**Density of states near the Fermi level, density and mean nearest-neighbour distance of crystals that contain carbon**

Given below are density of states near the Fermi level, density and mean nearest-neighbour distance of 7 crystals that contain carbon, as calculated with LDA using CP2K. Mean atomic masses are taken from the formulas, not from the calculations.

| crystal | structure | DOS within 0.2 eV of the Fermi level (states/eV per atom) | density (g/cm³) | mean atomic mass (u) | mean nearest-neighbour distance (Å) |
|---|---|---|---|---|---|
| SiSn2C | P-4m2 | 0.06 | 5.7 | 69.4 | 2.305 |
| Si4SnC | Imm2 | 0.22 | 3.8 | 40.5 | 2.181 |
| Ti2CN | R-3m | 0.31 | 5.4 | 30.4 | 2.105 |
| Ti5CN4 | C2/m | 0.33 | 5.6 | 30.7 | 2.080 |
| Si4C | C2/m | 0.09 | 2.7 | 24.9 | 1.989 |
| Si3Sn2C3 | Cm | 0.13 | 5.1 | 44.7 | 1.885 |
| Si2C | C2/m | 0.19 | 2.9 | 22.7 | 1.793 |

- A tendency is seen: as the density rises, the mean atomic mass mostly rises with it.
- Compare Ti2CN (density 5.4 g/cm³, mean atomic mass 30.4 u) with Si4SnC (density 3.8 g/cm³, mean atomic mass 40.5 u). Ti2CN has the higher density, yet the lower mean atomic mass.
- Although the atoms of Si4SnC are heavier than those of Ti2CN, Si4SnC is the less dense. The reason is the volume per atom: 17.739 Å³ against 9.356 Å³. Density being mass over volume per atom, the larger volume outweighs the heavier atoms.

Densities from LDA are usually slightly too high, since the volumes it gives are usually slightly smaller than measured.